All volume per atom, density of states near the Fermi level and density values for the 9 crystals that contain vanadium below were calculated in the unnamed plane-wave code at the r2SCAN level.

| crystal | structure | volume per atom (Å³) | DOS within 0.2 eV of the Fermi level (states/eV per atom) | density (g/cm³) |
|---|---|---|---|---|
| VP2 | C2/m | 13.62 | 0.132 | 4.6 |
| Ti2Ta2VC5 | R-3m | 10.30 | 0.323 | 9.2 |
| ZrVSiC | R3m | 13.90 | 0.483 | 5.4 |
| V6CN2 | P-31m | 10.49 | 0.488 | 6.1 |
| TaNbV2C4 | P4/mmm | 10.20 | 0.494 | 8.6 |
| HfNbVN3 | I4mm | 10.57 | 0.519 | 9.5 |
| V3WSi2C2 | P3m1 | 11.63 | 0.552 | 7.4 |
| TiVZn6 | P4/mmm | 14.03 | 0.605 | 7.3 |
| TaVCN | Pmm2 | 10.02 | 0.640 | 10.7 |

There is a general tendency for the density to be lower in crystals whose volume per atom is larger. HfNbVN3 and TaNbV2C4 go against this: HfNbVN3 has the larger volume per atom of the two (10.57 Å³ against 10.20 Å³), yet its density is higher (9.5 g/cm³ against 8.6 g/cm³). Because density is mean atomic mass divided by volume per atom, the larger volume per atom of HfNbVN3 is more than offset by its heavier atoms, which average 61 u against 53 u for TaNbV2C4, making HfNbVN3 the denser of the two. A mean volume per atom of 10.17 Å³ is found for the 3 crystals that contain tantalum, against 12.37 Å³ for all other entries. V6CN2 and HfNbVN3 nearly match in volume per atom, at 10.49 Å³ and 10.57 Å³, but not in density, where they give 6.1 g/cm³ and 9.5 g/cm³.